## Films with (001) faces: minimum direct gap, electron affinity and ionisation energy

For 8 films with (001) faces, the minimum direct gap, electron affinity and ionisation energy were calculated with LDA using SIESTA 5.4.2, and the results are collected below. All calculations start from structures that had already been relaxed with PBEsol.

| crystal | crystal structure | film | minimum direct gap (eV) | electron affinity (eV) | ionisation energy (eV) |
|---|---|---|---|---|---|
| SnO2(001) | P4_2/mnm | 6.4 Å | 0.66 | 6.38 | 7.0 |
| Ta3N5(001) | Cmcm | 15.4 Å | 1.23 | 3.76 | 4.8 |
| Al2Ga2GeO8(001) | C2/m | 15.2 Å | 1.34 | 5.69 | 7.0 |
| Ba2ZnO3(001) | C2/c | 6.2 Å | 2.35 | 1.42 | 3.7 |
| HfPbO3(001) | Pnma | 11.6 Å | 2.39 | 3.49 | 5.5 |
| MgTa2O6(001) | P4_2/mnm | 13.8 Å | 2.54 | 5.02 | 7.6 |
| KF(001) | rock salt | 15.9 Å | 5.80 | 0.37 | 6.2 |
| NaBH4(001) | P4_2/nmc | 11.6 Å | 5.90 | 0.95 | 6.9 |

A larger minimum direct gap tends to come with a smaller electron affinity in this table. MgTa2O6(001) does not fit this tendency. Its minimum direct gap is larger than that of Ba2ZnO3(001) (2.54 eV against 2.35 eV), yet its electron affinity is larger (5.02 eV against 1.42 eV). The 5 crystals that contain oxygen have a mean minimum direct gap of 1.86 eV, the others one of 4.31 eV. Looking at the minimum direct gap, SnO2(001) is at the low end of the table with 0.66 eV and NaBH4(001) at the high end with 5.90 eV.